Computed minimum direct gap and surface energy for a set of films with (110) faces

The data set covers 17 films with (110) faces. For each of them the minimum direct gap and surface energy were calculated in VASP with r2SCAN, and the results are listed in the table.

```
crystal       crystal structure    film  minimum direct gap (eV)  surface energy (J/m²)
Na2PtH6(110)              Fm-3m   5.1 Å                      4.7                  0.298
NaH(110)              rock salt   8.5 Å                      4.2                  0.534
MgO(110)            zinc blende   6.5 Å                      3.7                  1.540
MgSe(110)           zinc blende  12.6 Å                      3.4                  0.542
HfSnO4(110)              I4_1md   9.7 Å                      3.0                  1.519
MgTe(110)           zinc blende  11.5 Å                      3.0                  0.388
BaO2(110)                I4/mmm  10.7 Å                      2.9                  0.487
CaC2(110)                I4/mmm   8.1 Å                      2.4                  0.458
AlP(110)            zinc blende   7.7 Å                      2.1                  1.033
CuI(110)            zinc blende  14.8 Å                      1.9                  0.139
BP(110)             zinc blende  20.8 Å                      1.7                  2.103
K2O(110)           antifluorite   9.0 Å                      1.4                  0.379
HfSnS4(110)                Imma   7.7 Å                      1.2                  0.462
InAgSe2(110)              I-42d  13.1 Å                      1.2                  0.345
InN(110)            zinc blende   8.9 Å                      0.7                  1.531
TaAgS3(110)                Cmcm   9.7 Å                      0.5                  0.846
ZnO(110)              rock salt   9.1 Å                      0.5                  1.747
```

Averaged over the 3 crystals that contain magnesium, the minimum direct gap is 3.4 eV. For the remaining crystals the mean is 2.0 eV. No clear trend connects the minimum direct gap with the surface energy here.